Crystals of space group P-6m2 that contain nitrogen and their calculated Fermi velocity and volume per atom

The Fermi velocity and volume per atom given below for 8 crystals of space group P-6m2 that contain nitrogen come from calculations with r2SCAN in the unnamed code.

\begin{tabular}{lrr}
\hline
crystal & mean Fermi velocity (×10⁵ m/s) & volume per atom (Å³) \\
\hline
Re3N & 6.1 & 12.2 \\
ZrTaN2 & 4.6 & 11.2 \\
HfTaN2 & 5.0 & 11.1 \\
HfTiN2 & 5.0 & 10.6 \\
NbMoN2 & 4.8 & 10.5 \\
TaMoN2 & 4.7 & 10.4 \\
NbVN2 & 3.3 & 9.7 \\
TaVN2 & 3.0 & 9.7 \\
\hline
\end{tabular}

On the whole, crystals with a larger volume per atom also tend to have a higher Fermi velocity, although the trend is not without exceptions. A counterexample is ZrTaN2, whose volume per atom (11.2 Å³) is larger than that of HfTiN2 (10.6 Å³) but whose Fermi velocity (4.6 ×10⁵ m/s) is lower than the value for HfTiN2 (5.0 ×10⁵ m/s).